### Antimony-doped crystals: substitution energy and distance to the site's neighbours

The following table collects calculated values of the substitution energy and distance to the site's neighbours for 8 antimony-doped crystals. Each value was obtained with PET-OMAD-S, as implemented in UPET.

| crystal | crystal structure | defect | substitution energy (eV) | mean distance to neighbours (Å) |
|---|---|---|---|---|
| Ge6SnC | P3m1 | Sb-doped, cell of 32 atoms | 1.0 | 2.3390 |
| PtS | P4_2/m | Sb-doped, cell of 32 atoms | 0.9 | 2.6269 |
| Si3Ge4Sn | I2_12_12_1 | Sb-doped, cell of 32 atoms | 0.6 | 2.6389 |
| AlMoGe | P3_212 | Sb-doped, cell of 27 atoms | 0.6 | 2.7695 |
| PtSe2 | – | Sb-doped, sheet, cell of 36 atoms | 0.4 | 2.6828 |
| Ge4Sn | R3m | Sb-doped, cell of 30 atoms | 0.4 | 2.6465 |
| TaPbS2 | P6_3/mmc | Sb-doped, cell of 32 atoms | 0.3 | 2.8474 |
| MgPb2 | P-6m2 | Sb-doped, cell of 24 atoms | -0.1 | 3.3022 |

The substitution energy ranges from -0.1 eV for Sb-doped MgPb2 to 1.0 eV for Sb-doped Ge6SnC. Crystals with a larger distance to the site's neighbours tend to have a lower substitution energy. The tendency does not hold for Sb-doped AlMoGe and Sb-doped Ge4Sn. Of the two, Sb-doped AlMoGe has the larger distance to the site's neighbours, at 2.7695 Å compared with 2.6465 Å. Its substitution energy, however, is higher: 0.6 eV compared with 0.4 eV. The distance to the site's neighbours hardly separates Sb-doped PtS (2.6269 Å) from Sb-doped Ge4Sn (2.6465 Å). The substitution energy does, with 0.9 eV against 0.4 eV.